This table holds the basal-plane phonon-limited resistivity at 300 K, Fermi velocity, c-axis Drude plasma energy and product of resistivity and mean free path of 13 crystals of two elements, calculated with PBEsol in the unnamed plane-wave code.

```
crystal            basal-plane phonon-limited resistivity at 300 K (μΩ cm)  mean Fermi velocity (×10⁵ m/s)  c-axis Drude plasma energy (eV)  resistivity × mean free path (×10⁻¹⁶ Ω m²)
Ta2V (I4/mmm)                                                        20.30                             4.0                              6.2                                         4.8
VS (WC type)                                                         17.36                             3.6                              5.5                                         9.1
CaSi2 (R-3m)                                                         40.06                             4.1                              2.9                                        37.3
MoGe (WC type)                                                       21.03                             4.1                              4.2                                        19.0
AlCu3 (I4/mmm)                                                        4.30                             9.5                              8.0                                         7.4
VW2 (I4/mmm)                                                          3.82                             7.1                              6.8                                         8.6
NbRh (NiAs type)                                                     32.65                             4.3                              5.8                                         8.5
TiCd (P4/nmm)                                                        21.10                             3.6                              3.9                                        14.3
Cu2Pt (CdI2 type)                                                     2.68                             8.4                              6.3                                         8.1
WMo2 (P-3m1)                                                          5.44                             7.6                              8.3                                         6.8
NbNi3 (I4/mmm)                                                        9.07                             4.0                              3.4                                        13.2
Cu3Sn (I4/mmm)                                                        5.32                             9.8                              7.4                                         9.1
TiW3 (P4/mmm)                                                         5.95                             6.1                              6.9                                         6.9
```

Of all entries, CaSi2 comes out with the highest basal-plane phonon-limited resistivity at 300 K (40.06 μΩ cm). The lowest basal-plane phonon-limited resistivity at 300 K is that of Cu2Pt, at 2.68 μΩ cm. Sorting by basal-plane phonon-limited resistivity at 300 K roughly reverses the order by c-axis Drude plasma energy, since higher basal-plane phonon-limited resistivities at 300 K tend to come with lower c-axis Drude plasma energies. I note NbRh against NbNi3 as an exception: the basal-plane phonon-limited resistivity at 300 K is 32.65 μΩ cm vs. 9.07 μΩ cm, so the basal-plane phonon-limited resistivity at 300 K of NbRh is higher, while its c-axis Drude plasma energy, 5.8 eV, is higher than the 3.4 eV I get for NbNi3.